**Crystals that contain hafnium: effective electron mass, volume per atom and minimum direct gap**

I calculated the effective electron mass, volume per atom and minimum direct gap of 6 crystals that contain hafnium with optB88-vdW, using VASP 6.6.1, and the table lists the results.

```json
[
  {"crystal": "NaLaHf2O6", "structure": "P4/mmm", "electron mass (mₑ)": 1.43, "volume per atom (Å³)": 13.719, "minimum direct gap (eV)": 3.69},
  {"crystal": "HfPbO3", "structure": "cubic perovskite", "electron mass (mₑ)": 0.28, "volume per atom (Å³)": 14.136, "minimum direct gap (eV)": 2.52},
  {"crystal": "HfPbSO2", "structure": "P4/mmm", "electron mass (mₑ)": 0.19, "volume per atom (Å³)": 17.491, "minimum direct gap (eV)": 1.59},
  {"crystal": "HfPtSi", "structure": "half-Heusler", "electron mass (mₑ)": 1.08, "volume per atom (Å³)": 18.940, "minimum direct gap (eV)": 2.09},
  {"crystal": "HfAlAu", "structure": "half-Heusler", "electron mass (mₑ)": 0.33, "volume per atom (Å³)": 20.537, "minimum direct gap (eV)": 0.68},
  {"crystal": "HfSe2", "structure": "CdI2 type", "electron mass (mₑ)": 0.46, "volume per atom (Å³)": 25.437, "minimum direct gap (eV)": 1.42}
]
```

The volume per atom ranges from 13.719 Å³ for NaLaHf2O6 to 25.437 Å³ for HfSe2. I see a general tendency for the minimum direct gap to be smaller in crystals whose volume per atom is larger. The tendency does not hold for HfPtSi and HfPbSO2: with 18.940 Å³ the volume per atom of HfPtSi is larger than the 17.491 Å³ of HfPbSO2, while the minimum direct gap of HfPtSi, 2.09 eV, is larger than that of HfPbSO2, 1.59 eV. Taking only the 3 crystals that contain oxygen, I get a mean volume per atom of 15.115 Å³. For the rest the mean is 21.638 Å³.